## The elastic constant C33, maximum zone-centre phonon frequency without LO shift, elastic constant C13 and elastic constant C11 of crystals of space group P3m1

Calculations with SevenNet-l3i5 in SevenNet 0.13.0 provide the elastic constant C33, maximum zone-centre phonon frequency without LO shift, elastic constant C13 and elastic constant C11 of the 17 crystals of space group P3m1 gathered in the table below.

| crystal | C33 (GPa) | max. phonon at Γ, no LO shift (cm⁻¹) | C13 (GPa) | C11 (GPa) |
|---|---|---|---|---|
| SiSnPbC | 111.7 | 873.62 | 26 | 66.1 |
| In2SbP | 80.7 | 297.78 | 28 | 67.2 |
| Zn2TeSe | 94.7 | 191.54 | 29 | 76.7 |
| Mg2Mn2Te3Se | 73.3 | 228.55 | 30 | 42.5 |
| Mg2Cd2SeS3 | 79.5 | 343.58 | 35 | 73.7 |
| Cd2HgSeS2 | 78.7 | 264.14 | 36 | 73.6 |
| HfGe3Sn4 | 101.2 | 222.34 | 52 | 64.2 |
| MoGeSnC | 152.4 | 517.00 | 69 | 115.9 |
| HfSi5SnC5 | 320.7 | 876.75 | 79 | 264.0 |
| Al3CoCu | 246.7 | 356.06 | 83 | 205.2 |
| GaCuO2 | 185.5 | 613.70 | 98 | 140.1 |
| ZnSiN2 | 341.8 | 1015.71 | 101 | 295.8 |
| Si5GeSnC5 | 312.2 | 843.47 | 109 | 262.9 |
| CoNiRuGe6 | 150.2 | 255.98 | 111 | 130.4 |
| Hf3Nb3Al2C4 | 258.4 | 655.52 | 116 | 304.2 |
| HfMoC | 360.3 | 555.47 | 174 | 314.8 |
| TaNbMo2P4 | 448.3 | 390.25 | 175 | 272.8 |

Among these crystals the elastic constant C33 is highest for TaNbMo2P4, at 448.3 GPa, and lowest for Mg2Mn2Te3Se, at 73.3 GPa. Comparing the elastic constant C11 with the elastic constant C33, one finds that the two mostly rise together, a higher elastic constant C11 going with a higher elastic constant C33 in most of the table. Compare Mg2Cd2SeS3 and SiSnPbC. Although the elastic constant C11 of Mg2Cd2SeS3 is higher (73.7 GPa against 66.1 GPa), its elastic constant C33 (79.5 GPa) is lower than the 111.7 GPa of SiSnPbC. Among the 4 crystals that contain selenium, the elastic constant C33 is 81.5 GPa on average, while the remaining crystals give a mean of 236.2 GPa.